**Calculated minimum direct gap and ionisation energy of sheets that contain molybdenum**

Below you will find 6 sheets that contain molybdenum, each with its minimum direct gap and ionisation energy. These numbers were calculated, not measured: the method is vdW-DF-C09, and the program is SIESTA.

| crystal | form | minimum direct gap (eV) | ionisation energy (eV) |
|---|---|---|---|
| MoSe2 | 3 layers | 1.473 | 5.15 |
| ZnMoO4 | 2 layers | 2.662 | 7.75 |
| MoO3 | single layer | 2.321 | 8.37 |
| WMoSe4 | single layer | 1.575 | 5.50 |
| MoTe2 | 3 layers | 1.055 | 4.88 |
| MoSnO5 | 2 layers | 2.416 | 8.09 |

There is a tendency here: a higher ionisation energy usually goes along with a larger minimum direct gap. The trend is not followed by MoO3 and ZnMoO4. The ionisation energy of MoO3 is higher (8.37 eV, against 7.75 eV for ZnMoO4), while the minimum direct gap of MoO3, at 2.321 eV, is smaller than the 2.662 eV of ZnMoO4. The minimum direct gap runs from 1.055 eV for MoTe2 up to 2.662 eV for ZnMoO4.